The table lists effective electron mass and minimum direct gap for 16 crystals of four elements. All values were calculated with PBE in GPAW. Structure relaxation used a different method: rev-vdW-DF2.

```
crystal              electron mass (mₑ)  minimum direct gap (eV)
CuSn2SbF8 (P4mm)                  1.890                     1.67
Ga2B2AsN3 (Pmm2)                  0.537                     1.44
Mn2P2Se3S3 (R3)                   1.454                     1.03
Ge3SnSe2S2 (Pm)                   0.223                     1.01
Sn2SbS2Cl3 (Cmc2_1)               0.437                     1.00
Sn2SbS2Br3 (Cmc2_1)               0.350                     0.90
PtSn2Se5S (Cm)                    0.508                     0.87
Ge2Sn2Se3S (Pm)                   0.214                     0.85
Ge6Sn2Se5S3 (Pm)                  0.258                     0.82
PtSnP2Se6 (C2)                    0.558                     0.74
Sn8TeSe5S2 (Pm)                   0.185                     0.71
Mo4Te2SeS5 (Cm)                   0.698                     0.70
W2Mo2Te7Se (P3m1)                 0.594                     0.65
WMo3Te5Se3 (P3m1)                 0.687                     0.59
CuSn2SbBr8 (P4mm)                 1.279                     0.47
CuSn2SbCl8 (P4mm)                 1.259                     0.40
```

CuSn2SbF8 has the largest effective electron mass in the table: 1.890 mₑ. Sn8TeSe5S2 has the smallest: 0.185 mₑ. No clear trend links the effective electron mass to the minimum direct gap here. The series CuSn2SbF8 1.890 mₑ, CuSn2SbCl8 1.259 mₑ, CuSn2SbBr8 1.279 mₑ changes one element, moving down its group. The effective electron mass rises at some steps and falls at others.